**The minimum optical phonon frequency, volume per atom and lattice parameter c of crystals of the CdI2 type**

This table gathers the minimum optical phonon frequency, volume per atom and lattice parameter c of 13 crystals of the CdI2 type, all computed at the LDA level with SIESTA.

| crystal | min. optical phonon at Γ (cm⁻¹) | volume per atom (Å³) | c (Å) |
|---|---|---|---|
| TiTe2 | 104 | 24.85 | 6.35 |
| SiS2 | 242 | 17.51 | 5.70 |
| TaS2 | 228 | 17.60 | 5.63 |
| NbS2 | 235 | 17.66 | 5.62 |
| VS2 | 260 | 15.45 | 5.52 |
| BaGe2 | 109 | 26.67 | 5.19 |
| NiTe2 | 88 | 21.79 | 5.19 |
| TaO2 | 338 | 11.87 | 4.59 |
| HfO2 | 307 | 13.26 | 4.52 |
| GeO2 | 417 | 10.56 | 4.43 |
| SiO2 | 566 | 9.01 | 4.40 |
| SnO2 | 419 | 12.87 | 4.36 |
| V2N | 240 | 10.11 | 4.35 |

A larger volume per atom usually goes along with a lower minimum optical phonon frequency, although the pattern is not strict. The trend fails for HfO2 against V2N: HfO2 leads in volume per atom (13.26 Å³ against 10.11 Å³), but its minimum optical phonon frequency is higher (307 cm⁻¹ against 240 cm⁻¹). The comparison of BaGe2 with NiTe2 yields a further exception. Here BaGe2 shows the larger volume per atom, 26.67 Å³ against 21.79 Å³ for NiTe2, and still its minimum optical phonon frequency is higher, namely 109 cm⁻¹ rather than 88 cm⁻¹.

LDA usually gives volumes slightly smaller than those measured, and therefore densities that are slightly too high.